Computed work function, density of states near the Fermi level and surface energy of films with (10-10) faces that contain nitrogen

The table gives work function, density of states near the Fermi level and surface energy of 16 films with (10-10) faces that contain nitrogen. These are calculated values, obtained with PBE in Quantum ESPRESSO 7.5.

```json
[
  {"crystal": "TaN(10-10)", "crystal structure": "P-62m", "film": "16.6 Å", "work function (eV)": 4.4, "DOS within 0.2 eV of the Fermi level (states/eV per atom)": 0.24, "surface energy (J/m²)": 2.66},
  {"crystal": "Hf3CN2(10-10)", "crystal structure": "P-3m1", "film": "11.2 Å", "work function (eV)": 3.8, "DOS within 0.2 eV of the Fermi level (states/eV per atom)": 0.26, "surface energy (J/m²)": 2.64},
  {"crystal": "Hf2CrN3(10-10)", "crystal structure": "P-3m1", "film": "8.2 Å", "work function (eV)": 3.8, "DOS within 0.2 eV of the Fermi level (states/eV per atom)": 0.36, "surface energy (J/m²)": 2.43},
  {"crystal": "Zr3HfNb2C3N3(10-10)", "crystal structure": "P31m", "film": "9.5 Å", "work function (eV)": 3.5, "DOS within 0.2 eV of the Fermi level (states/eV per atom)": 0.46, "surface energy (J/m²)": 2.80},
  {"crystal": "MoN(10-10)", "crystal structure": "P6_3/mmc", "film": "4.9 Å", "work function (eV)": 4.4, "DOS within 0.2 eV of the Fermi level (states/eV per atom)": 0.51, "surface energy (J/m²)": 1.81},
  {"crystal": "TaW2N3(10-10)", "crystal structure": "P-62c", "film": "8.7 Å", "work function (eV)": 4.4, "DOS within 0.2 eV of the Fermi level (states/eV per atom)": 0.52, "surface energy (J/m²)": 2.08},
  {"crystal": "VMoN2(10-10)", "crystal structure": "P-3m1", "film": "9.7 Å", "work function (eV)": 4.3, "DOS within 0.2 eV of the Fermi level (states/eV per atom)": 0.52, "surface energy (J/m²)": 2.00},
  {"crystal": "Re2N(10-10)", "crystal structure": "P6_3/mmc", "film": "9.9 Å", "work function (eV)": 5.2, "DOS within 0.2 eV of the Fermi level (states/eV per atom)": 0.55, "surface energy (J/m²)": 2.69},
  {"crystal": "ZrTi2N3(10-10)", "crystal structure": "P-3m1", "film": "8.0 Å", "work function (eV)": 4.0, "DOS within 0.2 eV of the Fermi level (states/eV per atom)": 0.55, "surface energy (J/m²)": 2.51},
  {"crystal": "Ta2N(10-10)", "crystal structure": "CdI2 type", "film": "13.4 Å", "work function (eV)": 4.0, "DOS within 0.2 eV of the Fermi level (states/eV per atom)": 0.57, "surface energy (J/m²)": 3.03},
  {"crystal": "TiMoN2(10-10)", "crystal structure": "P-3m1", "film": "7.4 Å", "work function (eV)": 4.2, "DOS within 0.2 eV of the Fermi level (states/eV per atom)": 0.59, "surface energy (J/m²)": 1.97},
  {"crystal": "VWN2(10-10)", "crystal structure": "P-3m1", "film": "4.9 Å", "work function (eV)": 4.6, "DOS within 0.2 eV of the Fermi level (states/eV per atom)": 0.62, "surface energy (J/m²)": 2.01},
  {"crystal": "Zr2CN(10-10)", "crystal structure": "P-3m1", "film": "8.4 Å", "work function (eV)": 3.1, "DOS within 0.2 eV of the Fermi level (states/eV per atom)": 0.63, "surface energy (J/m²)": 2.32},
  {"crystal": "Mo2N(10-10)", "crystal structure": "P6_3/mmc", "film": "5.0 Å", "work function (eV)": 4.7, "DOS within 0.2 eV of the Fermi level (states/eV per atom)": 0.65, "surface energy (J/m²)": 2.54},
  {"crystal": "TiTaN2(10-10)", "crystal structure": "P-3m1", "film": "5.1 Å", "work function (eV)": 4.1, "DOS within 0.2 eV of the Fermi level (states/eV per atom)": 0.69, "surface energy (J/m²)": 1.81},
  {"crystal": "ZrTiN2(10-10)", "crystal structure": "R-3m", "film": "3.6 Å", "work function (eV)": 3.7, "DOS within 0.2 eV of the Fermi level (states/eV per atom)": 0.72, "surface energy (J/m²)": 2.48}
]
```

The work function ranges from 3.1 eV for Zr2CN(10-10) to 5.2 eV for Re2N(10-10). The surface energy does not follow the work function in any clear way in this set. Grouped by whether they contain carbon: mean work function is 3.5 eV for the 3 that do and 4.3 eV for those that do not.